The 11 crystals of space group P4/mmm in the table come with their formation energy and mean nearest-neighbour distance. These are PBE results from Quantum ESPRESSO.

| crystal | formation energy (eV/atom) | mean nearest-neighbour distance (Å) |
|---|---|---|
| Sr2ZrTiO6 | −3.179 | 2.1645 |
| La3Al2RuO9 | −2.821 | 2.0759 |
| LaVSO2 | −2.179 | 2.2228 |
| NaLaSn2O6 | −2.045 | 2.1976 |
| ZrPbSeO2 | −1.837 | 2.3965 |
| GePbSeS | −0.279 | 2.9108 |
| Al4CuPd | −0.257 | 2.5356 |
| WMo3 | −0.008 | 2.7412 |
| YCoPb5 | 0.009 | 3.0347 |
| CsKNa2 | 0.025 | 4.2244 |
| HfNb3 | 0.036 | 2.8812 |

The largest mean nearest-neighbour distance in the table belongs to CsKNa2, at 4.2244 Å. The smallest belongs to La3Al2RuO9, at 2.0759 Å. On the whole, the formation energy is higher in crystals whose mean nearest-neighbour distance is larger. Compare GePbSeS (mean nearest-neighbour distance 2.9108 Å, formation energy −0.279 eV/atom) with WMo3 (mean nearest-neighbour distance 2.7412 Å, formation energy −0.008 eV/atom). Here the crystal with the larger mean nearest-neighbour distance has the lower formation energy.